### Maximum zone-centre phonon frequency without LO shift, bulk modulus, Young's modulus and minimum optical phonon frequency, calculated for crystals that contain bismuth

Below are 12 crystals that contain bismuth with their maximum zone-centre phonon frequency without LO shift, bulk modulus, Young's modulus and minimum optical phonon frequency. All values were calculated with MACE-MPA-0 using MACE.

| crystal | max. phonon at Γ, no LO shift (cm⁻¹) | bulk modulus (GPa) | Young's modulus (GPa) | min. optical phonon at Γ (cm⁻¹) |
|---|---|---|---|---|
| SmCuBiO4 (I4mm) | 460 | 98.64 | 123.0 | 80.4 |
| NiPdBi2 (P-3m1) | 161 | 79.79 | 80.5 | 77.4 |
| LiNiRhBi (F-43m) | 326 | 101.26 | 44.9 | 109.7 |
| La2FeBiO6 (R-3) | 511 | 93.47 | 90.6 | 83.2 |
| Ni4BiAs3 (Pmm2) | 258 | 117.83 | 105.5 | 40.7 |
| TlBiTeSe (C2/m) | 137 | 29.00 | 37.7 | 31.9 |
| Bi2Sb2Te5Se (Cm) | 169 | 20.32 | 31.2 | 37.8 |
| Y2NbBiO7 (Imma) | 911 | 149.11 | 187.0 | -130.8 |
| NaZr2BiO6 (R3) | 735 | 110.61 | 145.2 | 108.0 |
| Al2AuBi2 (C2/c) | 241 | 54.69 | 34.6 | 28.7 |
| NaBiTe2 (Fdd2) | 118 | 17.55 | 28.5 | 29.8 |
| Bi2O5 (Cmmm) | 531 | 76.84 | 56.2 | -76.7 |

The highest Young's modulus belongs to Y2NbBiO7 and the lowest Young's modulus to NaBiTe2. Where the Young's modulus is higher, the bulk modulus is mostly higher too. For NiPdBi2 and LiNiRhBi the order is different: NiPdBi2 has the higher Young's modulus (80.5 GPa versus 44.9 GPa), while its bulk modulus (79.79 GPa) is lower than that of LiNiRhBi (101.26 GPa). Crystals that contain oxygen (5 in the table) average 120.4 GPa in Young's modulus, and the rest 51.8 GPa. Where a phonon frequency in the table is negative, it should be read as imaginary, and the structure is then not stable in this arrangement.